Let's look at 16 crystals that contain aluminium. We use UPET with PET-OMat-S+D3(BJ) to calculate their formation energies, and the table sums them up. We don't compute the mean atomic mass. It follows directly from the chemical formula.

| crystal | structure | formation energy (eV/atom) | mean atomic mass (u) |
|---|---|---|---|
| Al5BiSb4 | R3m | -0.0035 | 83.09 |
| Al3BAs4 | Amm2 | -0.1656 | 48.93 |
| AlGaIn3AsP4 | Cm | -0.2807 | 64.00 |
| AlInAsP | R3m | -0.2875 | 61.92 |
| AlGa3InAsP4 | Cm | -0.3631 | 54.98 |
| Al3Ga2As3P2 | Imm2 | -0.4113 | 50.71 |
| Al2Ga2AsP3 | Pm | -0.4498 | 45.16 |
| AlGa2P3 | Cc | -0.4619 | 43.23 |
| Al2GaP3 | Cm | -0.5201 | 36.10 |
| Al4GaP5 | R3m | -0.5436 | 33.25 |
| Ti2AlNi2P | R3m | -0.6776 | 45.18 |
| Al4SeS3 | P-6m2 | -0.8445 | 35.38 |
| AlInAg2Cl8 | P-1 | -1.2460 | 53.43 |
| Sc2Al3InN6 | P31m | -1.2743 | 30.81 |
| ScAlN2 | Cm | -1.6778 | 24.99 |
| ScAlN2 | C2/m | -1.6923 | 24.99 |

Al5BiSb4 has the highest formation energy in the table, -0.0035 eV/atom, and ScAlN2 (C2/m) has the lowest, -1.6923 eV/atom. If we compare any two crystals, the one with the higher formation energy most often has the higher mean atomic mass as well. Take AlGa2P3 and AlInAg2Cl8. The formation energy of AlGa2P3 is higher, -0.4619 eV/atom against -1.2460 eV/atom, but its mean atomic mass, 43.23 u, is lower than that of AlInAg2Cl8, 53.43 u. The same thing happens with Al3BAs4 and AlGa3InAsP4. Going from AlGa3InAsP4 to Al3BAs4, the formation energy rises from -0.3631 eV/atom to -0.1656 eV/atom, and still the mean atomic mass of Al3BAs4, at 48.93 u, is lower than the 54.98 u of AlGa3InAsP4. We get a mean formation energy of -1.5481 eV/atom for the 3 crystals that contain scandium and -0.4812 eV/atom for all the others.